For 19 films with (110) faces we compute the work function and mean nearest-neighbour distance with AM05 in SIESTA. The table gives the values.

\begin{tabular}{lrrrr}
\hline
crystal & crystal structure & film & work function (eV) & mean nearest-neighbour distance (Å) \\
\hline
GaInP2(110) & – & 8 Å, Ga at the surface & 5.1 & 2.515 \\
AlInP2(110) & – & 8 Å, Al at the surface & 4.9 & 2.489 \\
Ti3CrFe2(110) & – & 12 Å, Cr at the surface & 4.4 & 2.522 \\
Ti3Fe2Ru(110) & – & 12 Å, Ru at the surface & 4.4 & 2.521 \\
FeNi(110) & P4/mmm & 8.7 Å & 4.3 & 2.434 \\
Ti3ZnFe2(110) & – & 12 Å, Zn at the surface & 4.3 & 2.510 \\
FeNi2SiGe2(110) & – & 8 Å, Fe at the surface & 4.3 & 2.326 \\
VNi2SiGe2(110) & – & 8 Å, V at the surface & 4.1 & 2.338 \\
LiPd2Sn(110) & – & 9 Å, Sn at the surface & 4.1 & 2.627 \\
TiFe(110) & – & 12 Å, Fe at the surface & 4.0 & 2.474 \\
Li2HfPd4Sn(110) & – & 9 Å, Hf at the surface & 3.8 & 2.631 \\
Li2ZnPd4Sn(110) & – & 9 Å, Zn at the surface & 3.7 & 2.566 \\
LiBi(110) & P4/mmm & 9.4 Å & 3.5 & 3.057 \\
CaCdAu2(110) & Heusler & 7.3 Å & 3.1 & 2.909 \\
Li3Ag(110) & Fm-3m & 9.1 Å & 2.7 & 2.752 \\
NaBi(110) & P4/mmm & 9.6 Å & 2.7 & 3.281 \\
La2MgCd(110) & – & 11 Å, Mg at the surface & 2.2 & 3.294 \\
La2ZnCd(110) & – & 11 Å, Zn at the surface & 2.1 & 3.177 \\
La2CdHg(110) & – & 11 Å, Hg at the surface & 2.0 & 3.217 \\
\hline
\end{tabular}

GaInP2(110) has the largest work function in the table (5.1 eV), and La2CdHg(110) has the smallest work function (2.0 eV). The table shows a tendency for the work function to decrease as the mean nearest-neighbour distance increases. A comparison of GaInP2(110) and FeNi2SiGe2(110) runs against this tendency. GaInP2(110) has the larger mean nearest-neighbour distance of the two (2.515 Å against 2.326 Å), while its work function (5.1 eV) is larger than that of FeNi2SiGe2(110) (4.3 eV). Averaging over the 3 crystals that contain lanthanum, we obtain a work function of 2.1 eV. The remaining crystals average 4.0 eV.